## Computed change in volume per atom, distance to the site's neighbours and density of states near the Fermi level for point defects in crystals that contain zinc

Listed below are the change in volume per atom, distance to the site's neighbours and density of states near the Fermi level of 8 point defects in crystals that contain zinc. All values are calculated, with PBE as the method and VASP 6.6.1 as the program.

```json
[
  {"crystal": "HfZn2", "crystal structure": "cubic Laves", "defect": "Au-doped, cell of 24 atoms", "change in volume (%)": 0.9, "mean distance to neighbours (Å)": 2.647, "DOS within 0.4 eV of the Fermi level (states/eV per atom)": 0.91},
  {"crystal": "Na4ZnFe3As4", "crystal structure": "Pmm2", "defect": "25% Pb", "change in volume (%)": 6.4, "mean distance to neighbours (Å)": 2.774, "DOS within 0.4 eV of the Fermi level (states/eV per atom)": 0.61},
  {"crystal": "ZnAu", "crystal structure": "CsCl type", "defect": "25% In", "change in volume (%)": 5.8, "mean distance to neighbours (Å)": 2.848, "DOS within 0.4 eV of the Fermi level (states/eV per atom)": 0.28},
  {"crystal": "ZnAl", "crystal structure": "R-3m", "defect": "In-doped, cell of 32 atoms", "change in volume (%)": 2.3, "mean distance to neighbours (Å)": 2.933, "DOS within 0.4 eV of the Fermi level (states/eV per atom)": 0.32},
  {"crystal": "YZn4Au", "crystal structure": "P6/mmm", "defect": "16.7% Ag", "change in volume (%)": 0.3, "mean distance to neighbours (Å)": 2.958, "DOS within 0.4 eV of the Fermi level (states/eV per atom)": 0.41},
  {"crystal": "Mg14ZnGa", "crystal structure": "Amm2", "defect": "Cu-doped, cell of 32 atoms", "change in volume (%)": -2.2, "mean distance to neighbours (Å)": 3.035, "DOS within 0.4 eV of the Fermi level (states/eV per atom)": 0.39},
  {"crystal": "CaZnCd", "crystal structure": "Ima2", "defect": "25% Au", "change in volume (%)": -2.3, "mean distance to neighbours (Å)": 3.094, "DOS within 0.4 eV of the Fermi level (states/eV per atom)": 0.56},
  {"crystal": "CaZn2Sb2", "crystal structure": "P-3m1", "defect": "Ag-doped, cell of 30 atoms", "change in volume (%)": -1.6, "mean distance to neighbours (Å)": 3.096, "DOS within 0.4 eV of the Fermi level (states/eV per atom)": 0.14}
]
```

Crystals with a larger change in volume per atom tend to have a smaller distance to the site's neighbours, although the relation is not strict. The comparison of ZnAu with 25% In with Au-doped HfZn2 runs against this tendency. Although the change in volume per atom of ZnAu with 25% In is larger, at 5.8 % compared with 0.9 %, its distance to the site's neighbours of 2.848 Å is larger than the 2.647 Å of Au-doped HfZn2. Among all entries, the change in volume per atom is largest for Na4ZnFe3As4 with 25% Pb, with 6.4 %, and smallest for CaZnCd with 25% Au, with -2.3 %.